What follows is a table of 8 crystals of three elements together with their densities of states near the Fermi level. The values are not measured but calculated, using LDA as implemented in FLEUR. The crystal structures used here had been relaxed beforehand with PBEsol. Of the quantities in the table, only the mean atomic mass is not a calculated result, being given by the formula of each crystal.

\begin{tabular}{lrr}
\hline
crystal & mean atomic mass (u) & DOS within 0.2 eV of the Fermi level (states/eV per atom) \\
\hline
LaAl2Ge2 (P-3m1) & 67.63 & 0.4 \\
La2InNi2 (P4/mbm) & 102.01 & 0.7 \\
PdPtGe2 (P2\_1) & 111.69 & 0.3 \\
VMoN2 (P-3m1) & 43.73 & 0.5 \\
Ni3Pt3P2 (P-4m2) & 102.91 & 0.9 \\
Ni2BrN (P-4m2) & 52.82 & 0.7 \\
Ga2PN (P3m1) & 46.11 & 0.1 \\
CdSiBi2 (P3m1) & 139.61 & 0.5 \\
\hline
\end{tabular}

The densities of states near the Fermi level range from 0.1 states/eV per atom for Ga2PN up to 0.9 states/eV per atom for Ni3Pt3P2. As far as this set of crystals is concerned, the density of states near the Fermi level gives no clear indication of the mean atomic mass. A mean density of states near the Fermi level of 0.8 states/eV per atom is found for the 3 crystals that contain nickel, and of 0.4 states/eV per atom for the rest.